For 8 crystals of space group R-3m that contain iodine, the table gives the elastic constant C33, elastic constant C13, elastic constant C12 and formation energy calculated with MACE-MPA-0 in MACE 0.3.16.

| crystal | C33 (GPa) | C13 (GPa) | C12 (GPa) | formation energy (eV/atom) |
|---|---|---|---|---|
| CsIBr2 | 27 | 4 | 11 | -1.18 |
| Cs4TiSnI12 | 14 | 4 | 5 | -1.20 |
| CsRbI2 | 14 | 8 | 7 | -1.66 |
| Cd2SbI | 49 | 20 | 30 | -0.22 |
| Cd2AsI | 60 | 24 | 33 | -0.26 |
| Ag2ICl | 44 | 29 | 33 | -0.41 |
| Cd2PI | 74 | 30 | 36 | -0.22 |
| Cu2ICl | 68 | 32 | 42 | -0.14 |

The table shows a tendency for a higher formation energy to go along with a higher elastic constant C33. Against the tendency, Cd2SbI has a higher formation energy than Cd2AsI (-0.22 eV/atom against -0.26 eV/atom) and still an elastic constant C33 that is lower, 49 GPa against 60 GPa. Of the crystals in the table, 3 contain caesium. Their mean formation energy is -1.35 eV/atom, while the remaining ones average -0.25 eV/atom. The highest formation energy in the table belongs to Cu2ICl (-0.14 eV/atom), the lowest to CsRbI2 (-1.66 eV/atom). Formation energy follows no single direction along Cd2PI -0.22 eV/atom, Cd2AsI -0.26 eV/atom, Cd2SbI -0.22 eV/atom, where one element moves down its group.